For 9 crystals of space group R-3c, the table gives band gaps as calculated with LDA in GPAW. All structures had first been relaxed, using PBEsol. The formula alone fixes the mean atomic mass, so it is not a result of the calculations.

```
crystal,band gap (eV),mean atomic mass (u)
ZnGeO3,1.3,37.2
ZnCO3,3.5,25.1
NaS3N,0.0,26.6
NaNO3,2.9,17.0
ScBO3,4.2,20.8
GaBO3,4.1,25.7
ZnSiO3,2.5,28.3
LaTiO3,0.0,47.0
AlBiSe3,0.0,94.6
```

Crystals with a higher mean atomic mass mostly have a smaller band gap. Exceptions exist. For ZnGeO3, the mean atomic mass is 37.2 u and the band gap 1.3 eV, for NaS3N they are 26.6 u and 0.0 eV, so the mean atomic mass of ZnGeO3 is higher while its band gap is larger. The series ZnCO3 3.5 eV, ZnSiO3 2.5 eV, ZnGeO3 1.3 eV replaces one element by the next in its group, and each step lowers the band gap.